This table lists the band gap and mean nearest-neighbour distance of 7 sheets that contain bromine, calculated with vdW-DF-C09 in SIESTA.

```
crystal	form	band gap (eV)	mean nearest-neighbour distance (Å)
In2SbBr	single layer	1.115	2.9526
SrSbSe2Br	single layer	0.000	2.8981
Ag4I2BrCl	single layer	1.921	2.7415
ZnBr2	single layer	3.609	2.6309
TiBrN	single layer	0.559	2.1963
VBrClO	2 layers	0.000	2.1229
BrO3	single layer	0.809	1.7501
```

For this set, the band gap and the mean nearest-neighbour distance look largely unrelated.